In this example we consider 11 crystals of space group F-43m that contain germanium. For each of them the formation energy, net spin moment per atom and volume per atom were calculated at the PBE level using VASP, and the results are collected in the following table.

<table>
<tr><th>crystal</th><th>formation energy (eV/atom)</th><th>net moment per atom (μB)</th><th>volume per atom (Å³)</th></tr>
<tr><td>CdFe4GeO8</td><td>-1.17</td><td>1.286</td><td>11.63</td></tr>
<tr><td>MnCoNiGe</td><td>-0.21</td><td>1.213</td><td>12.10</td></tr>
<tr><td>MnNiGeSn</td><td>0.28</td><td>1.057</td><td>16.92</td></tr>
<tr><td>Ni4SiGeO8</td><td>-1.31</td><td>0.571</td><td>9.92</td></tr>
<tr><td>VFeCoGe</td><td>-0.26</td><td>0.493</td><td>11.88</td></tr>
<tr><td>VFeNiGe</td><td>-0.19</td><td>0.295</td><td>12.17</td></tr>
<tr><td>TaRuGePbO6</td><td>-1.47</td><td>0.099</td><td>12.77</td></tr>
<tr><td>Cr4Al13Ge4</td><td>-0.10</td><td>0.094</td><td>16.07</td></tr>
<tr><td>Mn4Al7Ga6Ge4</td><td>-0.08</td><td>0.068</td><td>15.93</td></tr>
<tr><td>Mn4Al13Ge4</td><td>-0.14</td><td>0.062</td><td>15.68</td></tr>
<tr><td>V4Al13Ge4</td><td>-0.16</td><td>0.000</td><td>16.85</td></tr>
</table>

Broadly speaking, the volume per atom increases with the formation energy in this set, so that a higher formation energy generally means a larger volume per atom. The tendency does not hold for every pair. Compare VFeCoGe and TaRuGePbO6: VFeCoGe has the higher formation energy (-0.26 eV/atom against -1.47 eV/atom), while its volume per atom is smaller (11.88 Å³ against 12.77 Å³). Among these crystals, the formation energy is highest for MnNiGeSn and lowest for TaRuGePbO6, with values of 0.28 eV/atom and -1.47 eV/atom respectively.

As a rule, PBE slightly overestimates volumes compared with measurement. The densities are therefore slightly too low.